**Table of distance to the site's neighbours, change in volume per atom and gap between filled and empty levels for a set of selenium-doped crystals that contain silicon**

This table brings together the distance to the site's neighbours, change in volume per atom and gap between filled and empty levels of 9 selenium-doped crystals that contain silicon. The numbers come from calculations with PBEsol in the unnamed plane-wave code.

\begin{tabular}{lrrrrr}
\hline
crystal & crystal structure & defect & mean distance to neighbours (Å) & change in volume (\%) & gap between filled and empty levels (eV) \\
\hline
ZnAg2SiS4 & Pc & Se-doped, cell of 32 atoms & 2.489 & 0.915 & 1.586 \\
MgSiO3 & Pnma & Se-doped, cell of 40 atoms & 2.280 & 6.228 & 3.700 \\
Cu2HgSiTe4 & I-42m & Se-doped, cell of 32 atoms & 2.480 & -1.238 & 0.000 \\
Si & Cmcm & Se-doped, cell of 36 atoms & 2.525 & 0.600 & 0.000 \\
Mg2SiO4 & spinel & Se-doped, cell of 28 atoms & 2.133 & 7.897 & 2.064 \\
Cd2Si2As3P & C2 & Se-doped, cell of 32 atoms & 2.588 & 1.743 & 0.000 \\
Bi2SiO5 & Cmc2\_1 & Se-doped, cell of 32 atoms & 2.197 & 6.113 & 2.282 \\
ZnCu2SiS4 & Pmn2\_1 & Se-doped, cell of 32 atoms & 2.366 & 1.066 & 1.276 \\
CdSiP2 & I-42d & Se-doped, cell of 32 atoms & 2.495 & 2.198 & 0.532 \\
\hline
\end{tabular}

The change in volume per atom spans from -1.238 % for Se-doped Cu2HgSiTe4 up to 7.897 % for Se-doped Mg2SiO4. As a rule, though not without exceptions, a crystal with a larger change in volume per atom in this table also has a larger gap between filled and empty levels. An exception to this trend shows up with Se-doped Cd2Si2As3P and Se-doped ZnAg2SiS4. Although Se-doped Cd2Si2As3P has the larger change in volume per atom of the two (1.743 % against 0.915 %), its gap between filled and empty levels is smaller, at 0.000 eV against 1.586 eV.